### Volume per atom, density and formation energy of crystals that contain phosphorus

For 9 crystals that contain phosphorus I calculated the volume per atom, density and formation energy with PBE, running the calculations in VASP. The table lists the results. The mean atomic mass follows from the chemical formula alone, so it is not a computed result.

| crystal | structure | mean atomic mass (u) | volume per atom (Å³) | density (g/cm³) | formation energy (eV/atom) |
|---|---|---|---|---|---|
| La2PN | R-3m | 80.7 | 22.79 | 5.879 | -1.3487 |
| AlInAsP | Pmn2_1 | 61.9 | 24.88 | 4.132 | -0.3801 |
| Al4In4P3N5 | Pm | 45.6 | 16.65 | 4.551 | -0.3528 |
| MgAuP | P-62m | 84.1 | 17.67 | 7.901 | -0.3176 |
| Al2AsP | Pmmm | 40.0 | 17.47 | 3.799 | -0.2710 |
| In3AsP2 | Cm | 80.2 | 27.47 | 4.849 | -0.2298 |
| Cd2PI | R-3m | 95.7 | 26.31 | 6.038 | -0.1925 |
| In4Sb3P | Amm2 | 106.9 | 33.82 | 5.250 | -0.1107 |
| AlIn6BP6N2 | Imm2 | 58.8 | 20.85 | 4.682 | -0.0984 |

Most crystals with a higher mean atomic mass also come out with a larger volume per atom. MgAuP has a higher mean atomic mass than AlInAsP (84.1 u against 61.9 u), yet its volume per atom is smaller (17.67 Å³ against 24.88 Å³). I find the largest volume per atom for In4Sb3P (33.82 Å³) and the smallest volume per atom for Al4In4P3N5 (16.65 Å³).